# Nitrogen vacancies: outward shift of the neighbours and maximum shift of a host atom

Below are the outward shift of the neighbours and maximum shift of a host atom of 16 nitrogen vacancies. The calculations used PBEsol as implemented in VASP 6.6.1.

| crystal | crystal structure | defect | mean outward shift of neighbours (Å) | max. shift of a host atom (Å) |
|---|---|---|---|---|
| AlGaIn6N8 | P3m1 | N vacancy (site 1 of 4), cell of 31 atoms | −0.01 | 0.321 |
| Ga2PN | P3m1 | N vacancy (site 1 of 3), cell of 35 atoms | 0.04 | 0.306 |
| V3Ga3N8 | Pm | N vacancy (site 5 of 8), cell of 27 atoms | −0.13 | 0.154 |
| Sc4AlN5 | I4/m | N vacancy (next to 2 Al and 4 Sc), cell of 29 atoms | 0.08 | 0.144 |
| Ge3N4 | Fd-3m | N vacancy, cell of 27 atoms | 0.00 | 0.143 |
| Sc3AlN4 | C2/m | N vacancy (next to 2 Al and 4 Sc), cell of 47 atoms | 0.08 | 0.124 |
| Al2InN3 | P3m1 | N vacancy (site 2 of 6), cell of 35 atoms | 0.06 | 0.105 |
| AlGa2N3 | Imm2 | N vacancy (next to 2 Al and 2 Ga), cell of 29 atoms | −0.04 | 0.100 |
| Si3Ge3N8 | P-6 | N vacancy (next to 3 Si), cell of 27 atoms | −0.08 | 0.085 |
| Sc3InN4 | R-3m | N vacancy (next to 3 In and 3 Sc), cell of 31 atoms | 0.03 | 0.085 |
| Ti2CN | P-3m1 | N vacancy (site 2 of 2), cell of 47 atoms | 0.07 | 0.075 |
| HfTaN2 | P-6m2 | N vacancy, cell of 35 atoms | 0.00 | 0.071 |
| WN | WC type | N vacancy, cell of 35 atoms | −0.03 | 0.060 |
| MgGeN2 | R3m | N vacancy (next to 3 Ge and 1 Mg), cell of 27 atoms | −0.01 | 0.057 |
| TaNbN | P3m1 | N vacancy, cell of 26 atoms | 0.04 | 0.048 |
| TaNbN2 | P-3m1 | N vacancy (next to 6 Nb), cell of 31 atoms | −0.01 | 0.029 |

Sorting the rows by maximum shift of a host atom leaves the outward shift of the neighbours without any recognisable pattern.